# Films that contain zinc: mean nearest-neighbour distance, surface energy and minimum direct gap

GPAW 26.7.0 was used with PBE to calculate the mean nearest-neighbour distance, surface energy and minimum direct gap of the 10 films that contain zinc tabulated below.

```
crystal,crystal structure,film,mean nearest-neighbour distance (Å),surface energy (J/m²),minimum direct gap (eV)
ZnIn2Se4(101),I-42m,10.5 Å,2.503,0.412,1.042
ZnS(10-10),wurtzite,13.3 Å,2.310,0.385,2.175
SrZn2As2(11-20),P-3m1,6.4 Å,2.620,0.565,0.537
Zn2BeTeS2(010),Imm2,3.9 Å,2.233,0.264,1.862
ZnCdTeSe(11-20),R3m,6.6 Å,2.534,0.274,1.510
ZnGeAs2(110),I-42d,8.1 Å,2.440,0.568,0.880
ZnSe(110),zinc blende,12.2 Å,2.441,0.317,1.652
ZnO(001),rock salt,4.3 Å,2.134,0.592,2.122
Zn3Te2Se(11-20),P3m1,6.4 Å,2.529,0.258,1.768
MgZn2O3(010),Imm2,9.8 Å,1.944,0.911,1.769
```

In most cases, the entries with a larger minimum direct gap are those with a smaller mean nearest-neighbour distance. ZnS(10-10) and MgZn2O3(010) go against this tendency. The minimum direct gap of ZnS(10-10) is larger (2.175 eV compared with 1.769 eV), but its mean nearest-neighbour distance, at 2.310 Å, is larger than the 1.944 Å of MgZn2O3(010). The values of mean nearest-neighbour distance span from 1.944 Å (MgZn2O3(010)) up to 2.620 Å (SrZn2As2(11-20)).